Listed here are 11 sheets that contain bismuth together with their mean nearest-neighbour distance and band gap, as calculated in SIESTA at the vdW-DF-C09 level.

| crystal | form | mean nearest-neighbour distance (Å) | band gap (eV) |
|---|---|---|---|
| VBiC2 | single layer | 2.10 | 0.0 |
| SrBi2Te4 | single layer | 3.16 | 1.3 |
| YBi2SbS6 | 2 layers | 2.70 | 0.8 |
| SnBi2Te4 | single layer | 3.11 | 0.9 |
| Bi2Te3 | 2 layers | 3.11 | 0.6 |
| GeBi2Te2Se2 | single layer | 2.93 | 0.7 |
| BiSbTe3 | single layer | 3.06 | 0.9 |
| BiSbSe3 | turned 180°, Se over a deeper Se | 2.88 | 0.5 |
| GeBi2Te4 | single layer | 3.04 | 1.1 |
| GeBi2Te3Se | single layer | 3.00 | 0.2 |
| PbBi2Te4 | single layer | 3.13 | 1.1 |

- Of the crystals listed, SrBi2Te4 has the largest band gap (1.3 eV) and VBiC2 the smallest (0.0 eV).
- There is a broad tendency for the mean nearest-neighbour distance and the band gap to rise together, with some exceptions.
- The tendency does not hold for GeBi2Te3Se and YBi2SbS6. Although GeBi2Te3Se has a larger mean nearest-neighbour distance (3.00 Å, against 2.70 Å for YBi2SbS6), its band gap of 0.2 eV is smaller than the 0.8 eV of YBi2SbS6.
- The 8 crystals that contain tellurium have a mean band gap of 0.8 eV. For the remainder the mean is 0.4 eV.
- The mean nearest-neighbour distance of GeBi2Te4, 3.04 Å, is close to that of GeBi2Te3Se, 3.00 Å. Their band gap, however, is quite different, at 1.1 eV and 0.2 eV.